**Computed minimum direct gaps for a set of crystals that contain sulfur**

Listed here are 16 crystals that contain sulfur together with their minimum direct gaps, as calculated in VASP at the LAK level. These calculations start from structures that had already been relaxed with PBE+D3(BJ). Unlike the other columns, the mean atomic mass is fixed by the formula and was not calculated.

```
crystal            mean atomic mass (u)  minimum direct gap (eV)
In2SeS (C2/m)                      85.2                     1.38
MoSnS4 (P-6m2)                     57.1                     1.27
WMo3S8 (P-6m2)                     60.7                     1.72
In4Te2SeS (P3m1)                  103.2                     0.77
W3MoSe6S2 (Pm)                     98.8                     1.19
ZrHf3Se5S3 (P3m1)                  93.1                     1.53
SnS2 (Fd-3m)                       60.9                     1.80
Ga2In2Se3S (R3m)                   79.8                     1.12
MoSeS (Cm)                         69.0                     1.33
SnSeS (C2/m)                       76.6                     1.54
WMo2S6 (Cm)                        63.1                     1.41
ZrHfSeS3 (Cm)                      74.1                     1.08
In4TeSe2S (Pm)                     97.1                     1.01
Bi2S3 (R-3m)                      102.8                     1.15
WMoS4 (R3m)                        68.0                     1.70
Sb3AsTe5S (R3m)                   111.0                     0.25
```

SnS2 has the largest minimum direct gap in the table, at 1.80 eV, while Sb3AsTe5S has the smallest, at 0.25 eV. The minimum direct gap and the mean atomic mass tend to move in opposite directions across the table. SnSeS and MoSnS4 run against this trend. The mean atomic mass of SnSeS is higher (76.6 u versus 57.1 u), while its minimum direct gap is larger (1.54 eV versus 1.27 eV). Splitting the table, the 3 crystals that contain tellurium give a mean minimum direct gap of 0.68 eV, while the others give 1.40 eV.